**Calculated birefringence, density, electronic permittivity and band gap for crystals of space group R3m that contain oxygen**

The table below holds birefringence, density, electronic permittivity and band gap for 8 crystals of space group R3m that contain oxygen. All values were calculated with PBEsol using the unnamed plane-wave code.

| crystal | birefringence, extraordinary less ordinary index | density (g/cm³) | electronic relative permittivity | band gap (eV) |
|---|---|---|---|---|
| LiAlO2 | -0.063 | 2.713 | 3.123 | 2.05 |
| MgAl2O4 | -0.004 | 3.569 | 3.177 | 4.50 |
| MgGa2O4 | -0.039 | 5.237 | 3.912 | 2.53 |
| ZnAlGaO4 | 0.036 | 5.198 | 4.000 | 1.90 |
| ScZnGaO4 | -0.022 | 5.158 | 4.456 | 2.37 |
| BaSrHf2O6 | -0.001 | 7.973 | 4.614 | 3.66 |
| BaSrZr2O6 | -0.005 | 5.810 | 4.761 | 3.30 |
| BaTiO3 | -0.091 | 6.101 | 6.006 | 2.32 |

Where the electronic permittivity is higher, the density is mostly higher too. ScZnGaO4 and MgGa2O4 go against the trend. Electronic permittivity: 4.456 and 3.912. Density: 5.158 g/cm³ and 5.237 g/cm³, so the density of ScZnGaO4 is lower. Of all entries, BaSrHf2O6 has the highest density and LiAlO2 the lowest (7.973 g/cm³ and 2.713 g/cm³). With PBEsol, band gaps are typically underestimated relative to measurement. The results do not establish that all these crystals can be prepared. Several may exist only on paper.